# Calculated maximum gap near the Fermi level, outward shift of the neighbours and maximum shift of a host atom in point defects in crystals that contain arsenic

This table covers 8 point defects in crystals that contain arsenic. For each crystal it gives maximum gap near the Fermi level, outward shift of the neighbours and maximum shift of a host atom, as calculated with r2SCAN in the unnamed plane-wave code.

| crystal | crystal structure | defect | max. gap near the Fermi level (eV) | mean outward shift of neighbours (Å) | max. shift of a host atom (Å) |
|---|---|---|---|---|---|
| RbZn4As3 | P4/mmm | Zn vacancy, cell of 31 atoms | 0.36 | -0.022 | 0.2 |
| Al2SbAs | P3m1 | Al-on-As antisite (site 2 of 3), cell of 48 atoms | 0.51 | 0.065 | 0.1 |
| AlGaBAs3 | P3m1 | Al-on-Ga antisite, cell of 24 atoms | 0.59 | 0.002 | 0.0 |
| AlIn2As3 | P3m1 | Al vacancy, cell of 23 atoms | 0.63 | -0.108 | 0.4 |
| Zn3CdAs8 | C222 | Cd-on-Zn antisite (site 2 of 2), cell of 24 atoms | 0.67 | 0.124 | 0.1 |
| GaInAsP | Pmm2 | P-on-As antisite, cell of 32 atoms | 0.76 | -0.061 | 0.1 |
| Al4Ga3AsP6 | R3m | Ga-on-Al antisite (site 3 of 4), cell of 56 atoms | 1.47 | 0.000 | 0.0 |
| CuPbAsO4 | P-1 | Cu-on-Pb antisite, cell of 28 atoms | 2.08 | 0.028 | 0.6 |

Across this table, knowing the maximum shift of a host atom of a crystal says little about its maximum gap near the Fermi level. The maximum gap near the Fermi level ranges from 0.36 eV for the Zn vacancy in RbZn4As3 to 2.08 eV for the Cu-on-Pb antisite in CuPbAsO4.